The densities of crystals of space group P6_3/mmc

The table lists the densities of 20 crystals of space group P6_3/mmc, calculated with LDA in the unnamed plane-wave code. The column of mean atomic mass is derived from the formula rather than calculated.

| crystal | mean atomic mass (u) | density (g/cm³) |
|---|---|---|
| Sc2Al | 38.96 | 3.2 |
| MoSe2 | 84.63 | 7.2 |
| Mo | 95.95 | 10.4 |
| Cr2AlC | 35.75 | 5.6 |
| Hf2S | 129.68 | 11.7 |
| MoS2 | 53.36 | 5.2 |
| In2Sb | 117.13 | 7.6 |
| Fe | 55.84 | 9.7 |
| Nb2AlC | 56.20 | 6.6 |
| Ru | 101.07 | 12.8 |
| Mn | 54.94 | 8.6 |
| Pd | 106.42 | 12.4 |
| GaN | 41.87 | 6.4 |
| Ti3Sn | 65.58 | 6.5 |
| BaO | 76.66 | 5.4 |
| Te | 127.60 | 7.2 |
| BaH2 | 46.45 | 5.0 |
| Ti3Si | 42.92 | 4.9 |
| Ti2AlC | 33.68 | 4.2 |
| Ir | 192.22 | 23.0 |

At the extremes of density stand Ir with 23.0 g/cm³ and Sc2Al with 3.2 g/cm³. Where the mean atomic mass is higher, the density is mostly higher too. A counterexample is BaO, whose mean atomic mass of 76.66 u is higher than the 54.94 u of Mn, while its density, 5.4 g/cm³, is lower than the 8.6 g/cm³ found for Mn. Although the atoms of BaO are heavier, it is the less dense of the two, since its volume per atom of 23.4 Å³ exceeds the 10.6 Å³ of Mn. The extra room outweighs the extra mass. A further exception is Te. Its mean atomic mass of 127.60 u is higher than that of Mo (95.95 u), yet its density of 7.2 g/cm³ is lower than the 10.4 g/cm³ of Mo. With a volume per atom of 29.4 Å³ against 15.3 Å³, the atoms of Te occupy more room than those of Mo, and this more than offsets their greater mass, making Te the less dense crystal. With LDA, volumes usually come out slightly too small and densities correspondingly slightly too high.